# Computed mean nearest-neighbour distance, elastic constant C12, density and formation energy across crystals that contain chromium

Calculations with PET-OMat-S in UPET provided the mean nearest-neighbour distance, elastic constant C12, density and formation energy of 8 crystals that contain chromium, which are summarized in the table below.

```
crystal    structure  mean nearest-neighbour distance (Å)  C12 (GPa)  density (g/cm³)  formation energy (eV/atom)
NbCrAlC        P-6m2                                2.241         87              5.8                      -0.311
Ti2CrN3        P-3m1                                2.096        150              5.6                      -1.335
CrP2          P6/mmm                                2.451        240              4.7                       0.457
Cr2AsP         P-6m2                                2.446         19              5.8                      -0.266
CrCuTe2       P4/mmm                                2.804         59              7.0                       0.018
Sc6Cr2CN       Fm-3m                                2.419         69              3.7                      -0.328
CrCuS2          R-3m                                2.211         36              4.0                      -0.504
ZrNb4CrN6       P3m1                                2.177        207              7.6                      -0.987
```

At the upper end of the elastic constant C12 column stands CrP2 with 240 GPa. At the lower end stands Cr2AsP with 19 GPa. No clear connection between the mean nearest-neighbour distance and the elastic constant C12 can be seen in these data. A similar mean nearest-neighbour distance does not imply a similar elastic constant C12 here. For CrP2 the mean nearest-neighbour distance is 2.451 Å and the elastic constant C12 240 GPa, for Cr2AsP the mean nearest-neighbour distance is 2.446 Å and the elastic constant C12 19 GPa.